Table of change in volume per atom and distance to the site's neighbours for point defects in crystals that contain arsenic

LDA calculations in CP2K give the change in volume per atom and distance to the site's neighbours shown below for 17 point defects in crystals that contain arsenic.

```
crystal     crystal structure                                                              defect  change in volume (%)  mean distance to neighbours (Å)
In5As2P3                I-4m2                                                              20% Si                  -5.3                             2.37
B4AsN3                   P3m1                                                             8.33% C                   1.1                             1.60
AlIn3As2P2               Pmm2                                                            16.7% Hg                  -0.5                             2.55
AlGa4As5                  I-4                                          Sn-doped, cell of 30 atoms                   1.6                             2.54
Ga3As2P                  Pmm2                                          Si-doped, cell of 24 atoms                  -0.4                             2.36
LaSb2As3                 Amm2                 16.7% Sn, +1.5% biaxial strain in the (10-10) plane                   1.5                             3.01
In3AsP2                  Pmm2                                          Sn-doped, cell of 24 atoms                   2.5                             2.71
Ge2As2Te5               P-3m1                                                              20% Bi                  -1.7                             2.92
Al2B3As5                  R3m                                           C-doped, cell of 30 atoms                  -4.9                             1.79
AlGaAsN                  P3m1  Cd-doped, −1% biaxial strain in the (0001) plane, cell of 36 atoms                   1.4                             2.16
AlBAs2                     Cm                                          Ge-doped, cell of 32 atoms                   3.1                             2.45
As                       R-3m                  6.25% Pb, +2.4% biaxial strain in the (0001) plane                   2.1                             2.75
CdGeAs2                 I-42d                                          Sn-doped, cell of 32 atoms                   1.4                             2.65
Al2BAsP2                I-4m2                                          Si-doped, cell of 30 atoms                   2.5                             2.35
Al3InSb3As                R3m                                                            16.7% Se                  -1.1                             2.64
Ga2InSb2As               P3m1                                           P-doped, cell of 24 atoms                  -0.9                             2.51
AlGa2As2N               I-4m2                                          Pb-doped, cell of 30 atoms                   2.6                             2.46
```

No clear link between the change in volume per atom and the distance to the site's neighbours appears here. The 4 crystals that contain boron have a mean distance to the site's neighbours of 2.05 Å, the others one of 2.59 Å.